Density and lattice parameter a for a set of crystals of space group Im-3m that contain iron

Here you find 6 crystals of space group Im-3m that contain iron. For each of them, the density and lattice parameter a were calculated with PBEsol in Quantum ESPRESSO, and the table shows the results.

| crystal | density (g/cm³) | a (Å) |
|---|---|---|
| La3YFe4O12 | 7.00 | 7.59 |
| Mn3FeIr12 | 19.53 | 7.55 |
| Mn3Zn12Fe | 8.13 | 7.43 |
| Mn3FeRu12 | 11.59 | 7.43 |
| Mn3Fe5 | 8.61 | 5.55 |
| Mn3FeNi12 | 8.93 | 7.01 |

In this table, the density and the lattice parameter a show no clear relation. With 7.59 Å, the lattice parameter a of La3YFe4O12 is the largest in this table. The lattice parameter a of Mn3Fe5, 5.55 Å, is the smallest.